For 12 crystals that contain selenium, the Debye temperature, Young's modulus and maximum zone-centre phonon frequency without LO shift were calculated with PET-OMAD-S+D3(BJ) in UPET. The results are listed in the table below.

```
crystal	elastic Debye temperature (K)	Young's modulus (GPa)	max. phonon at Γ, no LO shift (cm⁻¹)
NaVSeS (P-6m2)	435.31	130	447.3
Be3CdSe3S (R3m)	343.08	89	547.0
NaTaSeS (P-6m2)	338.50	131	377.7
Zn5TeSeS3 (Imm2)	295.65	79	318.2
Zn6Se5S (Cm)	279.37	76	313.1
Zn5Te2Se2S (Imm2)	256.42	70	290.3
In2Cu2SeS3 (C2)	243.01	58	323.9
Zn3Te2Se (Imm2)	232.70	64	228.2
SbAsTe2Se (P2_1/m)	201.91	57	190.6
ZnCd3Se4 (Cm)	186.67	43	209.0
InCd2AgSe4 (I-42m)	169.99	38	212.8
Mg2Cd2Te3Se (Fmm2)	159.50	30	284.2
```

No crystal in the table exceeds the Young's modulus of NaTaSeS, which is 131 GPa, and none falls below that of Mg2Cd2Te3Se, which is 30 GPa. In most of the table, where the Young's modulus is higher, the Debye temperature is higher as well.

NaTaSeS and NaVSeS run against this tendency. Although the Young's modulus of NaTaSeS is higher, 131 GPa as against 130 GPa, its Debye temperature (338.50 K) is lower than that of NaVSeS (435.31 K). The mean Young's modulus is 90 GPa for the 7 crystals that contain sulfur and 46 GPa for all others.